The Poisson's ratio and effective hole mass given here for 20 crystals that contain arsenic were obtained by calculation, using LDA as implemented in CP2K.

```
crystal                Poisson's ratio  hole mass (mₑ)
AsNO (I2_12_12_1)               0.2517            1.85
AsTeI (P3m1)                    0.2453            0.39
Al3BAs2P2 (Pmm2)                0.2560            0.30
B4SbAsP2 (Pmm2)                 0.1468            0.27
Al3As2P (I-4m2)                 0.2609            0.27
Al4SbAsP2 (P-42m)               0.2622            0.26
Al3SbAsP (P3m1)                 0.2604            0.25
BAs (zinc blende)               0.1410            0.24
Al2SbAs (P3m1)                  0.2654            0.24
AlAs (zinc blende)              0.2585            0.24
Al4SbAs3 (Cm)                   0.2585            0.23
Al4Sb3As (P3m1)                 0.2656            0.23
Al4Sb3As (R3m)                  0.2600            0.22
Ga7AsP6 (R3m)                   0.2408            0.22
RbSnAs (P6_3mc)                 0.2456            0.22
Al4SbAs3 (P-43m)                0.2589            0.21
Al3GaSb2As2 (Pm)                0.2620            0.17
AlGaSbAs (P3m1)                 0.2561            0.14
AlGaSbAs (I2_12_12_1)           0.2523            0.13
AlGaSbAs (R3m)                  0.2518            0.12
```

Knowing the Poisson's ratio of a crystal in this set does not tell you much about its effective hole mass. AsNO and AlGaSbAs (R3m) are a useful pair to compare. Their Poisson's ratio is nearly equal, 0.2517 and 0.2518, while the effective hole mass differs clearly, 1.85 mₑ and 0.12 mₑ. The highest Poisson's ratio in the table belongs to Al4Sb3As (P3m1), at 0.2656. The lowest belongs to BAs, at 0.1410. The 3 crystals that contain boron have a mean Poisson's ratio of 0.1813, and the others one of 0.2562.